Worked example: net spin moments per atom of crystals of space group C2/m that contain cobalt

For this exercise we calculated the net spin moments per atom of 16 crystals of space group C2/m that contain cobalt with WC, using FLEUR, and collected the results in the table. Keep in mind that the geometries come from a PBEsol relaxation carried out beforehand. No calculation is behind the mean atomic mass. The formula of each crystal determines it.

```
crystal     net moment per atom (μB)  mean atomic mass (u)
MnFeCo2                          2.0                    57
Fe6Co4NiPt                       1.9                    69
FeCo3                            1.8                    58
FeCo2Pd                          1.6                    70
Co7Cu                            1.4                    60
Co3Pd                            1.4                    71
FeCo2Ni3                         1.3                    58
Co3Ni2                           1.2                    59
Co5Pd3                           1.2                    77
Co2NiPt                          1.1                    93
Co2PdPt                          1.1                   105
CoNi5                            0.8                    59
Co2Cu2Ag                         0.7                    71
CoCuAu2                          0.4                   129
Co5Si3Ge2                        0.2                    52
Li3Co2CuO6                       0.2                    25
```

Knowing the net spin moment per atom of a crystal here tells us little about its mean atomic mass. Averaged over the 5 crystals that contain iron, the net spin moment per atom is 1.7 μB. For the remaining crystals the average is 0.9 μB.